## Summary of minimum direct gaps for crystals that contain sulfur

Calculations with evGW@r2SCAN, carried out in VASP, provide the minimum direct gaps of the 13 crystals that contain sulfur listed below. Structural relaxation was carried out in advance with r2SCAN, not with the method used for the values reported here. The values of mean atomic mass were taken from the formulas and are not outputs of the calculations.

```json
[
  {"crystal": "LiAlS2 (P6_3/mmc)", "minimum direct gap (eV)": 4.3, "mean atomic mass (u)": 24.51},
  {"crystal": "MgS (P6_3mc)", "minimum direct gap (eV)": 5.8, "mean atomic mass (u)": 28.18},
  {"crystal": "Na3AsS4 (I-42m)", "minimum direct gap (eV)": 5.5, "mean atomic mass (u)": 34.02},
  {"crystal": "MgZnS2 (R3m)", "minimum direct gap (eV)": 4.5, "mean atomic mass (u)": 38.45},
  {"crystal": "AlCuS2 (P6_3/mmc)", "minimum direct gap (eV)": 2.8, "mean atomic mass (u)": 38.66},
  {"crystal": "Mg2GeSnS6 (R3)", "minimum direct gap (eV)": 2.7, "mean atomic mass (u)": 43.23},
  {"crystal": "TiSnS4 (P-4m2)", "minimum direct gap (eV)": 1.8, "mean atomic mass (u)": 49.14},
  {"crystal": "AlAgS2 (P6_3/mmc)", "minimum direct gap (eV)": 3.4, "mean atomic mass (u)": 49.74},
  {"crystal": "ZrSnS4 (P-4m2)", "minimum direct gap (eV)": 2.1, "mean atomic mass (u)": 56.36},
  {"crystal": "LaNbS4 (I4_1/a)", "minimum direct gap (eV)": 2.9, "mean atomic mass (u)": 60.01},
  {"crystal": "Ag6AsPS8 (Pm)", "minimum direct gap (eV)": 2.1, "mean atomic mass (u)": 63.10},
  {"crystal": "ZnCdSeS (Pmm2)", "minimum direct gap (eV)": 2.4, "mean atomic mass (u)": 72.21},
  {"crystal": "PtSnS4 (P-4m2)", "minimum direct gap (eV)": 2.6, "mean atomic mass (u)": 73.67}
]
```

Of the crystals in the table, MgS has the largest minimum direct gap, at 5.8 eV, and TiSnS4 has the smallest, at 1.8 eV. The mean atomic mass tends to decrease as the minimum direct gap increases. Crystals whose minimum direct gap is larger mostly show a lower mean atomic mass.

One exception is PtSnS4, compared with TiSnS4. Although the minimum direct gap of PtSnS4 is larger (2.6 eV against 1.8 eV), its mean atomic mass (73.67 u) is higher than that of TiSnS4 (49.14 u). The results for Na3AsS4 and LiAlS2 do not follow the tendency either. Na3AsS4 shows the larger minimum direct gap of the two (5.5 eV compared with 4.3 eV), whereas its mean atomic mass, at 34.02 u, is higher than the value of 24.51 u obtained for LiAlS2. Separating the 4 crystals that contain tin from the rest gives mean minimum direct gaps of 2.3 eV and 3.7 eV, respectively.